Crystals of space group P4/mmm, with calculated minimum optical phonon frequency, maximum zone-centre phonon frequency without LO shift and density

For 12 crystals of space group P4/mmm, the minimum optical phonon frequency, maximum zone-centre phonon frequency without LO shift and density given here were computed at the MACE-MPA-0 level using MACE 0.3.16.

```json
[
  {"crystal": "Ta2CoRu", "min. optical phonon at Γ (cm⁻¹)": -30, "max. phonon at Γ, no LO shift (cm⁻¹)": 154.77, "density (g/cm³)": 14.3},
  {"crystal": "GaAu5P", "min. optical phonon at Γ (cm⁻¹)": 24, "max. phonon at Γ, no LO shift (cm⁻¹)": 155.54, "density (g/cm³)": 14.1},
  {"crystal": "ZnSnO2", "min. optical phonon at Γ (cm⁻¹)": -244, "max. phonon at Γ, no LO shift (cm⁻¹)": 176.55, "density (g/cm³)": 6.5},
  {"crystal": "Zn2TeS", "min. optical phonon at Γ (cm⁻¹)": -123, "max. phonon at Γ, no LO shift (cm⁻¹)": 180.89, "density (g/cm³)": 5.9},
  {"crystal": "Ti2ZnPt", "min. optical phonon at Γ (cm⁻¹)": 100, "max. phonon at Γ, no LO shift (cm⁻¹)": 222.99, "density (g/cm³)": 9.4},
  {"crystal": "Al2NiCu", "min. optical phonon at Γ (cm⁻¹)": 134, "max. phonon at Γ, no LO shift (cm⁻¹)": 327.60, "density (g/cm³)": 5.9},
  {"crystal": "CoNiC2", "min. optical phonon at Γ (cm⁻¹)": -249, "max. phonon at Γ, no LO shift (cm⁻¹)": 394.33, "density (g/cm³)": 7.6},
  {"crystal": "Ba2VMoO6", "min. optical phonon at Γ (cm⁻¹)": -216, "max. phonon at Γ, no LO shift (cm⁻¹)": 509.31, "density (g/cm³)": 6.3},
  {"crystal": "La2VCrO6", "min. optical phonon at Γ (cm⁻¹)": -60, "max. phonon at Γ, no LO shift (cm⁻¹)": 614.49, "density (g/cm³)": 6.5},
  {"crystal": "GaAlN2", "min. optical phonon at Γ (cm⁻¹)": 176, "max. phonon at Γ, no LO shift (cm⁻¹)": 626.38, "density (g/cm³)": 5.7},
  {"crystal": "CsTi2BiO6", "min. optical phonon at Γ (cm⁻¹)": -221, "max. phonon at Γ, no LO shift (cm⁻¹)": 734.86, "density (g/cm³)": 6.9},
  {"crystal": "LaGeB12", "min. optical phonon at Γ (cm⁻¹)": -151, "max. phonon at Γ, no LO shift (cm⁻¹)": 1260.68, "density (g/cm³)": 3.9}
]
```

Comparing the minimum optical phonon frequency with the maximum zone-centre phonon frequency without LO shift across the table reveals no consistent pattern. Splitting the table by whether the crystals contain oxygen gives mean minimum optical phonon frequencies of −185 cm⁻¹ for those 4 and −15 cm⁻¹ for the rest.

By convention, imaginary phonon frequencies are reported in the table as negative numbers. A structure with such a frequency is not stable in its present form.